This table covers 17 crystals of space group C2/m. For each one it gives the degree of spin polarisation near the Fermi level and maximum atomic spin moment. We calculated these with PBEsol, using GPAW.

| crystal | degree of spin polarisation (%) | max. spin moment of an atom (μB) |
|---|---|---|
| CoRh | 1.79 | 1.5 |
| Co2Rh3Ru | 2.44 | 1.2 |
| MnCuB8 | 3.65 | 0.5 |
| ZrMnAu | 3.97 | 3.0 |
| V3S4 | 6.71 | 1.4 |
| Ta4Cr2N3 | 6.81 | 0.9 |
| Fe4Ni | 16.89 | 2.4 |
| Ni2Cu2Ru | 19.97 | 0.9 |
| FeNiB8 | 21.21 | 0.5 |
| AlRuSb2O6 | 21.63 | 0.5 |
| CaTiMn4Si4 | 26.80 | 1.8 |
| FeCo2 | 44.09 | 2.4 |
| Nb2Co7 | 45.13 | 1.0 |
| ScFe2BiO6 | 48.99 | 1.8 |
| Co5Cu | 67.32 | 1.6 |
| LiFeAgTe2 | 68.19 | 2.8 |
| Ni4Pd | 79.85 | 0.7 |

The highest degree of spin polarisation near the Fermi level belongs to Ni4Pd, with 79.85 %. The lowest degree of spin polarisation near the Fermi level belongs to CoRh, with 1.79 %. The maximum atomic spin moment does not tell us much about the degree of spin polarisation near the Fermi level in this table. There is no clear pattern.